Listed below are the ionisation energy and minimum direct gap of 11 films that contain silicon. All values were obtained from PBEsol calculations in VASP.

| crystal | crystal structure | film | ionisation energy (eV) | minimum direct gap (eV) |
|---|---|---|---|---|
| SiO2(100) | Pna2_1 | 12.7 Å | 6.9 | 2.4 |
| Si6P2N4O3(010) | – | 8 Å, P at the surface | 5.4 | 1.4 |
| SiGe(110) | zinc blende | 11.7 Å, H-capped | 4.4 | 0.9 |
| Si5Sn(11-20) | P3m1 | 4.0 Å, H-capped | 5.1 | 2.0 |
| Si5S2O8(100) | – | 10 Å, S at the surface | 4.4 | 1.5 |
| ZnSiN2(11-20) | R3m | 7.7 Å | 5.6 | 1.2 |
| BaTlSiH(11-20) | P3m1 | 9.0 Å | 3.8 | 0.7 |
| SiGe5(010) | Imm2 | 18.0 Å, H-capped | 4.3 | 0.8 |
| SiGeO4(010) | Pc | 14.1 Å | 8.0 | 2.9 |
| HfSiC2(11-20) | R3m | 9.9 Å | 3.8 | 0.9 |
| SiSn(100) | Ama2 | 8.4 Å, H-capped | 4.6 | 1.0 |

Grouping the table by whether the crystals contain oxygen gives a mean ionisation energy of 6.2 eV for those 4 crystals and 4.5 eV for the others. With some exceptions, the crystals with a higher ionisation energy are also those with a larger minimum direct gap. One deviation concerns ZnSiN2(11-20) and Si5Sn(11-20): with 5.6 eV against 5.1 eV, ZnSiN2(11-20) has the higher ionisation energy, yet its minimum direct gap, 1.2 eV, is smaller than the 2.0 eV of Si5Sn(11-20).